For 10 crystals that contain oxygen, we collect here the band gap, volume per atom and formation energy as obtained from PBE calculations carried out in SIESTA. The mean atomic mass simply reflects the formula of each crystal and is not a calculated result.

```
crystal    structure  mean atomic mass (u)  band gap (eV)  volume per atom (Å³)  formation energy (eV/atom)
CaHf2PbO6     P4/mmm                 70.03           2.90                14.138                       -2.95
SiPb3O         Pm-3m                133.14           0.00                25.619                       -0.05
MgMoPb2O6       I4/m                 63.06           1.51                13.098                       -1.87
LiNbO3          Pnma                 29.57           2.10                10.770                       -2.55
Nb4S5O5          P-1                 43.71           0.00                23.659                       -1.57
AuSn2PO6        Pmm2                 56.14           0.00                13.845                       -0.87
W3O8            Cmmm                 61.77           0.00                11.748                       -2.09
CaGe2O5          P-1                 33.17           2.16                11.943                       -2.08
Co2NiPbO4       P2/m                 55.97           0.00                11.425                       -0.79
YAlO3           Pnma                 32.78           5.62                10.497                       -3.38
```

The volume per atom ranges from 10.497 Å³ for YAlO3 to 25.619 Å³ for SiPb3O. A higher mean atomic mass generally goes along with a larger volume per atom in this set. An example of an exception is provided by MgMoPb2O6 and Nb4S5O5. The mean atomic mass is higher for MgMoPb2O6 (63.06 u) than for Nb4S5O5 (43.71 u), but the volume per atom is smaller for MgMoPb2O6, at 13.098 Å³ against 23.659 Å³. It is worth recalling that PBE tends to give band gaps smaller than those measured.